## Computed density and mean nearest-neighbour distance for crystals of space group F-43m

We calculated the density and mean nearest-neighbour distance of 9 crystals of space group F-43m with PET-OMat-S, using UPET, and collected the results in the table. The formula alone determines the mean atomic mass, so that column is not a result of the calculations.

```
crystal     mean atomic mass (u)  density (g/cm³)  mean nearest-neighbour distance (Å)
TiIr4Mo                      152             15.9                                 2.71
TiPt4Mo                      154             15.4                                 2.75
TiMnTlPt                     126             12.3                                 2.80
NbNi4Sn                       74              9.3                                 2.55
Mn2RuSi                       60              8.2                                 2.50
Li2AuSb                       83              7.7                                 2.86
BaNaHfBiO6                    64              7.2                                 2.26
Li2AgPb                       82              7.1                                 2.92
CoCuRh4O8                     47              7.0                                 2.03
```

Among these crystals, CoCuRh4O8 has the smallest mean nearest-neighbour distance (2.03 Å) and Li2AgPb the largest (2.92 Å). Where the mean nearest-neighbour distance is larger, the mean atomic mass is usually higher too. TiIr4Mo and Li2AgPb break the rule: Li2AgPb has a larger mean nearest-neighbour distance (2.92 Å against 2.71 Å) and still a lower mean atomic mass (82 u against 152 u).